# Data for crystals of two elements: densities

I used VASP 6.6.1 with PBE to calculate the densities of 13 crystals of two elements. The table collects the results. Unlike the other columns, the mean atomic mass comes from the formula, not from the calculations.

```
crystal            density (g/cm³)  mean atomic mass (u)
Al2H (P6/mmm)                  1.6                    18
Be2As (R-3m)                   3.9                    31
Ga3P2 (R-3c)                   4.4                    54
BiO4 (Im-3m)                   6.8                    55
Al4Ru3 (P4/mmm)                6.4                    59
WS3 (P4mm)                     4.5                    70
Ge3Sn2 (Pm-3m)                 4.9                    91
Zn3Bi2 (P4/mmm)                8.4                   123
BaTe (Pmc2_1)                  4.9                   132
La3Hf (ReO3 type)              4.8                   149
WSn (P4/nmm)                  11.5                   151
TlI2 (I4/mmm)                  5.4                   153
PtSn (NiAs type)              12.5                   157
```

No crystal here has a density above that of PtSn (12.5 g/cm³) or below that of Al2H (1.6 g/cm³). As a rule, the mean atomic mass and the density rise together in this table, though not in every case. The tendency does not hold for La3Hf and BiO4. The mean atomic mass of La3Hf is higher (149 u against 55 u), but its density (4.8 g/cm³) is lower than that of BiO4 (6.8 g/cm³). Although the atoms of La3Hf are heavier than those of BiO4, La3Hf has the lower density, because its volume per atom is 51.6 Å³ compared with 13.4 Å³. I would point to WSn and TlI2, whose mean atomic mass is 151 u and 153 u, nearly the same, while the density is 11.5 g/cm³ for WSn and 5.4 g/cm³ for TlI2. The 3 crystals that contain tin have a mean density of 9.6 g/cm³, the others one of 5.1 g/cm³.